### Calculated values for oxygen interstitials: gap between filled and empty levels and defect formation energy

For 11 oxygen interstitials, the gap between filled and empty levels and defect formation energy were computed with Quantum ESPRESSO 7.5 using PBEsol. The values are collected in the table below.

```
crystal	crystal structure	defect	gap between filled and empty levels (eV)	defect formation energy (eV)
HfGeO4	I4_1/a	O interstitial, cell of 25 atoms	4.21	2.3
GaInO3	R3c	O interstitial, cell of 41 atoms	1.53	2.1
SrAl4O7	C2/c	O interstitial, cell of 25 atoms	3.20	1.1
CsCl	CsCl type	O interstitial, cell of 33 atoms	3.42	1.0
LaYCl6	P-6	O interstitial, cell of 25 atoms	3.29	0.6
MgS	wurtzite	O interstitial, +1.6% biaxial strain in the (0001) plane, cell of 37 atoms	2.77	-0.8
CuH	wurtzite	O interstitial, cell of 49 atoms	0.66	-1.1
Zr3Si3N8	R3	O interstitial, cell of 29 atoms	2.56	-1.6
Al2AsP	P-4m2	O interstitial, cell of 33 atoms	1.31	-2.0
Al2PN	P3m1	O interstitial, −2% biaxial strain in the (0001) plane, cell of 37 atoms	0.00	-2.0
Si	Ia-3	O interstitial, cell of 33 atoms	0.00	-3.0
```

- No crystal in the table exceeds the O interstitial in HfGeO4 in defect formation energy (2.3 eV), and none falls below the O interstitial in Si (−3.0 eV).
- Broadly speaking, defect formation energy and gap between filled and empty levels move together: the crystals whose defect formation energy is higher mostly show a larger gap between filled and empty levels.
- A comparison of the O interstitial in GaInO3 with the O interstitial in LaYCl6 runs the other way. With 2.1 eV against 0.6 eV, the defect formation energy of the O interstitial in GaInO3 is higher, while its gap between filled and empty levels, 1.53 eV against 3.29 eV, is smaller.
- The 3 crystals that contain oxygen have a mean defect formation energy of 1.8 eV, compared with −1.1 eV for the rest.

All defects considered here are neutral. Their energies are given for atoms exchanged with the pure elements.